Calculated formation energy, minimum direct gap, density and mean nearest-neighbour distance of crystals of four elements

For 8 crystals of four elements, formation energy, minimum direct gap, density and mean nearest-neighbour distance were calculated with VASP 6.6.1 at the r2SCAN level, and the results are collected below.

```
crystal	structure	formation energy (eV/atom)	minimum direct gap (eV)	density (g/cm³)	mean nearest-neighbour distance (Å)
LiSiBSe4	I-4	-0.60	2.99	3.93	2.17
Al2Ga3As2P3	Imm2	-0.56	1.79	3.94	2.39
YScB4N6	Cm	-1.33	2.55	4.34	1.68
MgCd3SeS3	R3m	-0.98	1.91	4.36	2.50
MgZn2Te2Se	Cm	-0.80	1.47	4.83	2.57
CdAg2SnS4	I-42m	-0.45	0.63	4.86	2.47
La3Y3Ta2O14	C2	-3.73	4.32	6.70	2.12
Rb2TaNbO6	Fm-3m	-2.79	2.12	6.81	2.19
```

The highest formation energy in the table belongs to CdAg2SnS4, at -0.45 eV/atom, and the lowest to La3Y3Ta2O14, at -3.73 eV/atom. Where the formation energy is higher, the minimum direct gap is usually smaller. The trend does not hold for LiSiBSe4 and MgCd3SeS3. Although LiSiBSe4 has the higher formation energy (-0.60 eV/atom against -0.98 eV/atom), its minimum direct gap is larger: 2.99 eV against 1.91 eV.